**Table of volume per atom and maximum atomic spin moment for crystals of space group Pmma**

For 7 crystals of space group Pmma, the table gives the volume per atom and maximum atomic spin moment as calculated with PBEsol. The calculations were run in GPAW.

```json
[
  {"crystal": "FeNi", "volume per atom (Å³)": 10.9, "max. spin moment of an atom (μB)": 2.520},
  {"crystal": "Mn2Fe3Co3", "volume per atom (Å³)": 10.9, "max. spin moment of an atom (μB)": 2.443},
  {"crystal": "Fe3Co", "volume per atom (Å³)": 11.1, "max. spin moment of an atom (μB)": 2.653},
  {"crystal": "CoPd", "volume per atom (Å³)": 12.8, "max. spin moment of an atom (μB)": 1.923},
  {"crystal": "CoPt", "volume per atom (Å³)": 13.0, "max. spin moment of an atom (μB)": 1.906},
  {"crystal": "TiCu", "volume per atom (Å³)": 13.7, "max. spin moment of an atom (μB)": 0.080},
  {"crystal": "MnCrTe2", "volume per atom (Å³)": 21.0, "max. spin moment of an atom (μB)": 3.532}
]
```

The 3 crystals that contain iron have a mean volume per atom of 11.0 Å³, against 15.1 Å³ for the rest. The values in the table do not show any clear tendency linking the volume per atom with the maximum atomic spin moment.